Volume per atom and formation energy of crystals of space group R3m

We calculated the volume per atom and formation energy of 11 crystals of space group R3m with PBEsol in Quantum ESPRESSO, and the results are listed below.

```
crystal	volume per atom (Å³)	formation energy (eV/atom)
Si3PbC4	12.290	1.05
Al2Au2C3	13.171	0.84
Si3Ge3Sn2	24.408	0.10
Hg2PCl	27.848	-0.14
Ga7Sb2As2P3	23.159	-0.24
ZnHg2PbSe4	29.123	-0.29
Ga4As3P	22.022	-0.33
NaAsTeSe	25.238	-0.44
Mg2AuN	14.182	-0.61
NaAgIBr	27.079	-0.93
MgAlGa3CdO8	10.752	-2.16
```

Looking down the formation energy column, the largest value belongs to Si3PbC4 (1.05 eV/atom) and the smallest to MgAlGa3CdO8 (-2.16 eV/atom). The formation energy does not follow the volume per atom in any obvious way across this set of crystals. The mean formation energy is -0.91 eV/atom among the 3 crystals that contain gallium, compared with -0.05 eV/atom among the rest.